Mean nearest-neighbour distance and density of crystals that contain barium

Below are mean nearest-neighbour distance and density for 18 crystals that contain barium. They come from calculations with PET-OMat-S, carried out in UPET.

```
crystal	mean nearest-neighbour distance (Å)	density (g/cm³)
Ba3SrBi2 (Immm)	3.634	5.6
BaCaSb4 (Pm)	3.114	5.6
BaPtGe (P2_13)	2.720	8.3
Ba2HfS4 (I4/mmm)	2.685	4.9
BaLi2Si4 (Ima2)	2.625	2.6
Ba2Ni5Ge4 (C2/m)	2.522	6.7
BaZrO3 (P6_3/mmc)	2.254	5.8
BaCaHf2O6 (Fm-3m)	2.248	7.3
BaCaHf2O6 (P4/mmm)	2.245	7.3
Ba2LaNbO6 (C2/m)	2.211	6.0
Ba3MgNb2O9 (P-3m1)	2.196	5.9
Ba2TiVO6 (P4/mmm)	2.173	6.0
Ba4ZrHfTi2O12 (Amm2)	2.158	6.4
Ba2CoMoO6 (Fm-3m)	2.155	6.4
Ba3HfTi2O9 (Pmm2)	2.135	6.6
BaTi2PbO6 (Pmc2_1)	2.029	6.7
Ba3AsPO8 (R3m)	1.883	5.2
BaSrP4O12 (P2/m)	1.822	4.3
```

There is no clear link between density and mean nearest-neighbour distance in this set. Of all entries, Ba3SrBi2 shows the largest mean nearest-neighbour distance (3.634 Å) and BaSrP4O12 the smallest (1.822 Å).

Some of these crystals exist only on paper, and calculations of this kind cannot show whether all of them can be made.